Using the unnamed code with HSE06, we computed the change in volume per atom, density of states near the Fermi level and distance to the site's neighbours of 14 chlorine-doped crystals, and the table reports the results.

<table>
<tr><th>crystal</th><th>crystal structure</th><th>defect</th><th>change in volume (%)</th><th>DOS within 0.4 eV of the Fermi level (states/eV per atom)</th><th>mean distance to neighbours (Å)</th></tr>
<tr><td>Ti5Se4</td><td>I4/m</td><td>Cl-doped, cell of 27 atoms</td><td>−0.800</td><td>0.508</td><td>2.56</td></tr>
<tr><td>Zr5Te4</td><td>I4/m</td><td>Cl-doped, cell of 27 atoms</td><td>−1.467</td><td>0.493</td><td>2.80</td></tr>
<tr><td>Hf5Te4</td><td>I4/m</td><td>Cl-doped, cell of 27 atoms</td><td>−1.222</td><td>0.403</td><td>2.80</td></tr>
<tr><td>TiS</td><td>NiAs type</td><td>Cl-doped, cell of 36 atoms</td><td>0.275</td><td>0.395</td><td>2.54</td></tr>
<tr><td>Zr2S</td><td>CdI2 type</td><td>Cl-doped, cell of 27 atoms</td><td>0.098</td><td>0.355</td><td>2.63</td></tr>
<tr><td>PtTe2</td><td>CdI2 type</td><td>Cl-doped, cell of 27 atoms</td><td>1.291</td><td>0.298</td><td>2.75</td></tr>
<tr><td>BaRuO3</td><td>P6_3/mmc</td><td>Cl-doped, cell of 30 atoms</td><td>3.398</td><td>0.295</td><td>2.32</td></tr>
<tr><td>HfN</td><td>rock salt</td><td>Cl-doped, cell of 54 atoms</td><td>1.860</td><td>0.281</td><td>2.51</td></tr>
<tr><td>ZrTe</td><td>WC type</td><td>Cl-doped, cell of 36 atoms</td><td>−0.941</td><td>0.275</td><td>2.86</td></tr>
<tr><td>Cu3AsSe4</td><td>I-42m</td><td>Cl-doped, cell of 32 atoms</td><td>0.326</td><td>0.234</td><td>2.55</td></tr>
<tr><td>Ba3TiTa2O9</td><td>P-3m1</td><td>Cl-doped, cell of 45 atoms</td><td>2.793</td><td>0.220</td><td>2.40</td></tr>
<tr><td>CuAsS</td><td>Pnma</td><td>Cl-doped, cell of 24 atoms</td><td>1.696</td><td>0.139</td><td>2.55</td></tr>
<tr><td>Cu2GeS3</td><td>Imm2</td><td>Cl-doped, cell of 30 atoms</td><td>2.469</td><td>0.086</td><td>2.66</td></tr>
<tr><td>Ir3S8</td><td>R-3</td><td>Cl-doped, cell of 33 atoms</td><td>0.963</td><td>0.025</td><td>2.48</td></tr>
</table>

Of all entries, Cl-doped BaRuO3 shows the largest change in volume per atom and Cl-doped Zr5Te4 the smallest, at 3.398 % and −1.467 % respectively. In general, the change in volume per atom is smaller where the distance to the site's neighbours is larger, with some exceptions. An example that departs from the trend is Cl-doped Cu2GeS3. Its distance to the site's neighbours of 2.66 Å lies above the 2.54 Å of Cl-doped TiS, yet its change in volume per atom is larger: 2.469 % against 0.275 %. A further exception is found for Cl-doped PtTe2 and Cl-doped Ti5Se4: Cl-doped PtTe2 has the larger distance to the site's neighbours (2.75 Å against 2.56 Å), yet its change in volume per atom of 1.291 % is larger than the value of −0.800 % for Cl-doped Ti5Se4. A mean change in volume per atom of −0.770 % is found for the 3 crystals that contain zirconium, compared with 1.186 % for the rest.